# Computed values for films with (10-10) faces: ionisation energy, electron affinity and band gap

The following table contains the ionisation energy, electron affinity and band gap of 7 films with (10-10) faces. None of the values are measured. They were obtained from calculations with PBE in VASP.

| crystal | crystal structure | film | ionisation energy (eV) | electron affinity (eV) | band gap (eV) |
|---|---|---|---|---|---|
| Li4Cl3F(10-10) | – | 14 Å, F at the surface | 7.057 | 1.30 | 5.76 |
| CsCdBr3(10-10) | P6_3/mmc | 13.7 Å | 5.845 | 2.79 | 3.05 |
| Si(10-10) | P6_3/mmc | 10.0 Å, H-capped | 4.595 | 3.76 | 0.83 |
| AlGa2In3N6(10-10) | P31m | 10.1 Å | 5.381 | 4.56 | 0.82 |
| InSb(10-10) | wurtzite | 8.1 Å | 4.602 | 3.90 | 0.70 |
| CdPbTe2(10-10) | R-3m | 6.5 Å | 4.734 | 4.11 | 0.62 |
| Si3Sn(10-10) | P-3m1 | 10.5 Å, H-capped | 4.258 | 3.95 | 0.31 |

A larger band gap usually goes together with a smaller electron affinity in this table. Not every pair follows this rule. With 0.82 eV against 0.31 eV, AlGa2In3N6(10-10) has a larger band gap than Si3Sn(10-10), but its electron affinity is larger: 4.56 eV compared with 3.95 eV. The values of electron affinity span the interval between Li4Cl3F(10-10), at 1.30 eV, and AlGa2In3N6(10-10), at 4.56 eV.